**Crystals of three elements: shear modulus, effective hole mass, elastic constant C44 and elastic constant C13**

Listed are 8 crystals of three elements with their shear modulus, effective hole mass, elastic constant C44 and elastic constant C13, as calculated with HSE06 in the unnamed plane-wave code.

| crystal | structure | shear modulus (GPa) | hole mass (mₑ) | C44 (GPa) | C13 (GPa) |
|---|---|---|---|---|---|
| Sr4CaO5 | I4/m | 62.02 | 0.9 | 60.3 | 53 |
| MgWN2 | P6_3/mmc | 220.07 | 0.4 | 186.9 | 93 |
| AgGaS2 | P3m1 | 16.09 | 0.5 | 17.2 | 48 |
| CoPtCl6 | R-3 | 22.03 | 2.1 | 26.1 | 29 |
| LiGaSe2 | I-42d | 19.77 | 0.5 | 29.8 | 34 |
| Al4GaN5 | R-3m | 219.95 | 1.0 | 188.7 | 68 |
| LuSiO | R-3m | 73.09 | 0.6 | 77.9 | 61 |
| MgZrN2 | P3m1 | 75.05 | 0.5 | 36.1 | 75 |

A higher elastic constant C13 generally goes with a higher shear modulus in this set. AgGaS2 departs from this. Its elastic constant C13 is higher than that of CoPtCl6 (48 GPa against 29 GPa), yet its shear modulus is lower (16.09 GPa against 22.03 GPa). The shear modulus is highest for MgWN2, at 220.07 GPa, and lowest for AgGaS2, at 16.09 GPa. Of the crystals listed, 3 contain nitrogen. Their mean shear modulus is 171.69 GPa, compared with 38.60 GPa for the others.